**A table of band gap, density and mean nearest-neighbour distance for crystals of four elements**

Using PBE0 in the unnamed plane-wave code, we calculated the band gap, density and mean nearest-neighbour distance of 7 crystals of four elements, and the results are listed below. For mean atomic mass, the formula is all that is needed, so this column is not a calculated property.

| crystal | mean atomic mass (u) | band gap (eV) | density (g/cm³) | mean nearest-neighbour distance (Å) |
|---|---|---|---|---|
| Cu2HgGeS4 (I-42m) | 66.07 | 1.86 | 5.45 | 2.3011 |
| Zn2GePbP4 (I-4) | 66.81 | 1.89 | 5.06 | 2.3850 |
| ZnCdSi2As4 (I-4) | 66.71 | 2.31 | 4.86 | 2.4101 |
| ZrTi3Ni4Ge4 (P-43m) | 63.34 | 1.49 | 6.94 | 2.4366 |
| ZrTiNi2Ge2 (P-4m2) | 66.96 | 1.46 | 7.10 | 2.4682 |
| Zr3TiNi4Ge4 (P-43m) | 70.57 | 1.45 | 7.26 | 2.4845 |
| Al2CuAgTe4 (I-42m) | 91.97 | 2.14 | 5.25 | 2.6320 |

Crystals with a higher mean atomic mass tend to have a larger mean nearest-neighbour distance as well, though there are exceptions. Counterexample: Zn2GePbP4, mean atomic mass 66.81 u, mean nearest-neighbour distance 2.3850 Å, against ZrTi3Ni4Ge4, mean atomic mass 63.34 u, mean nearest-neighbour distance 2.4366 Å. The mean atomic mass is higher for Zn2GePbP4, the mean nearest-neighbour distance smaller. The largest mean nearest-neighbour distance in the table belongs to Al2CuAgTe4 (2.6320 Å). The smallest mean nearest-neighbour distance belongs to Cu2HgGeS4 (2.3011 Å).